**The electron affinity and mean nearest-neighbour distance of sheets that contain bromine**

The table lists the electron affinity and mean nearest-neighbour distance of 9 sheets that contain bromine. The values were calculated with rev-vdW-DF2 in Quantum ESPRESSO.

\begin{tabular}{lrrr}
\hline
crystal & form & electron affinity (eV) & mean nearest-neighbour distance (Å) \\
\hline
SnPbBr4 & 2 layers & 4.493 & 3.020 \\
PbBr2 & turned 180°, Br over a deeper Br & 4.499 & 3.057 \\
PbBrF & 2 layers & 4.502 & 2.760 \\
InBr3 & single layer & 4.621 & 2.713 \\
Ge2PBr & 2 layers & 4.519 & 2.499 \\
GePbPBr & 2 layers & 4.796 & 2.648 \\
Sn2AsBr & 2 layers & 4.885 & 2.780 \\
CdBr2 & parallel, Br over Br & 4.383 & 2.800 \\
MoBr2O2 & 2 layers & 5.889 & 2.037 \\
\hline
\end{tabular}

Most crystals with a larger electron affinity show a smaller mean nearest-neighbour distance. Sn2AsBr goes against this tendency when set beside Ge2PBr. Its electron affinity is larger (4.885 eV against 4.519 eV). Its mean nearest-neighbour distance is larger (2.780 Å against 2.499 Å). The electron affinity of PbBr2, 4.499 eV, is larger than the 4.383 eV of CdBr2. Even so, the mean nearest-neighbour distance of PbBr2 is larger, at 3.057 Å compared with 2.800 Å for CdBr2. This is also an exception. PbBr2 has the largest mean nearest-neighbour distance in the table (3.057 Å). The smallest belongs to MoBr2O2 (2.037 Å).